**Table of formation energy and density of states near the Fermi level: crystals of four elements**

Each row gives the calculated formation energy and density of states near the Fermi level of one of 12 crystals of four elements (PBEsol, Quantum ESPRESSO).

```
crystal	structure	formation energy (eV/atom)	DOS within 0.2 eV of the Fermi level (states/eV per atom)
InCoNiCu	F-43m	0.15	1.4
TiCo3Ru3Mo	P-4m2	-0.12	1.0
HgSn2Te2Se	P3m1	-0.23	0.4
Pt2Te2SeS	P3m1	-0.38	0.3
ZrHgSeO2	P4/mmm	-1.67	0.3
Fe4Ni2PdPt	Pmm2	-0.07	0.7
LiAl2HgPd4	R-3m	-0.65	0.4
HfMo2Si2N5	R3m	-0.69	0.3
Hf2VCN2	P3m1	-1.42	0.4
TaMoCN	R3m	-0.57	0.3
Al2GaAsN2	P3m1	-0.65	0.2
Sr2VAlO6	P4/mmm	-2.93	0.1
```

The density of states near the Fermi level mostly rises with the formation energy: a higher formation energy tends to come with a higher density of states near the Fermi level. Pt2Te2SeS goes against this: its formation energy is higher than that of Hf2VCN2 (−0.38 eV/atom against −1.42 eV/atom), yet its density of states near the Fermi level is lower (0.3 states/eV per atom against 0.4 states/eV per atom).

The same holds for Al2GaAsN2 relative to ZrHgSeO2: with −0.65 eV/atom against −1.67 eV/atom, Al2GaAsN2 has the higher formation energy, and its density of states near the Fermi level is nevertheless lower, at 0.2 states/eV per atom against 0.3 states/eV per atom. Averaged over the 3 crystals that contain aluminium, the formation energy is −1.41 eV/atom, against −0.56 eV/atom for the remainder.